Ionisation energy, minimum direct gap and surface energy of films that contain chlorine

The ionisation energy, minimum direct gap and surface energy tabulated here were calculated for 6 films that contain chlorine. The calculations used LDA and were run in CP2K.

\begin{tabular}{lrrrrr}
\hline
crystal & crystal structure & film & ionisation energy (eV) & minimum direct gap (eV) & surface energy (J/m²) \\
\hline
CdBiS2Cl(001) & Pnma & 6.3 Å & 5.6 & 0.98 & 0.62 \\
CuCl(11-20) & wurtzite & 3.7 Å & 5.1 & 1.78 & 0.25 \\
CsICl2(11-20) & R-3m & 6.0 Å & 6.2 & 2.35 & 0.15 \\
CdCl2(001) & Pnnm & 3.9 Å & 8.0 & 3.33 & 0.25 \\
KCl(001) & rock salt & 15.6 Å & 6.4 & 5.03 & 0.20 \\
CaCl2(111) & fluorite & 7.6 Å & 7.5 & 5.12 & 0.31 \\
\hline
\end{tabular}

As a rule, though not without exceptions, the crystals with a larger minimum direct gap are also those with a higher ionisation energy. One departure from the trend involves CuCl(11-20) and CdBiS2Cl(001). The minimum direct gap is 1.78 eV for CuCl(11-20) and 0.98 eV for CdBiS2Cl(001), whereas the ionisation energy is 5.1 eV and 5.6 eV respectively, so the ionisation energy of CuCl(11-20) is lower despite its larger minimum direct gap.